We calculated the band gap and effective electron mass of 13 crystals of four elements with LAK in VASP. The results are collected in the table.

| crystal | band gap (eV) | electron mass (mₑ) |
|---|---|---|
| LaScAl2O6 (R32) | 4.262 | 2.146 |
| ThHfSi2O8 (I-4m2) | 5.251 | 1.944 |
| SrZrAl2O6 (R32) | 3.967 | 1.466 |
| SrTiAl2O6 (R32) | 2.041 | 1.289 |
| HfTi2SiO8 (Pmmm) | 1.768 | 1.060 |
| LiTaCu2Te4 (P-42m) | 1.281 | 0.950 |
| Ca2ZrTiO6 (Fm-3m) | 3.099 | 0.667 |
| LuSc2AlO6 (P-6m2) | 4.217 | 0.629 |
| HfSi2SnO8 (I-4m2) | 3.858 | 0.451 |
| Y2Sc2InN5 (R-3m) | 1.164 | 0.399 |
| ScZnInO4 (R3m) | 2.380 | 0.290 |
| Sr2SnPbO6 (Fm-3m) | 0.386 | 0.135 |
| In3BAs2P2 (Pmm2) | 0.468 | 0.089 |

In general, the band gap is larger where the effective electron mass is larger. SrTiAl2O6 does not follow this tendency: its effective electron mass is larger than that of LuSc2AlO6 (1.289 mₑ compared with 0.629 mₑ), yet its band gap is smaller (2.041 eV compared with 4.217 eV). The same holds for HfTi2SiO8 relative to HfSi2SnO8: the effective electron mass is larger for HfTi2SiO8 (1.060 mₑ vs. 0.451 mₑ), whereas the band gap is smaller (1.768 eV vs. 3.858 eV). A mean effective electron mass of 0.259 mₑ is found for the 3 crystals that contain indium, against 1.074 mₑ for the remaining ones. LaScAl2O6 shows the largest effective electron mass in the table, 2.146 mₑ, while In3BAs2P2 shows the smallest, 0.089 mₑ.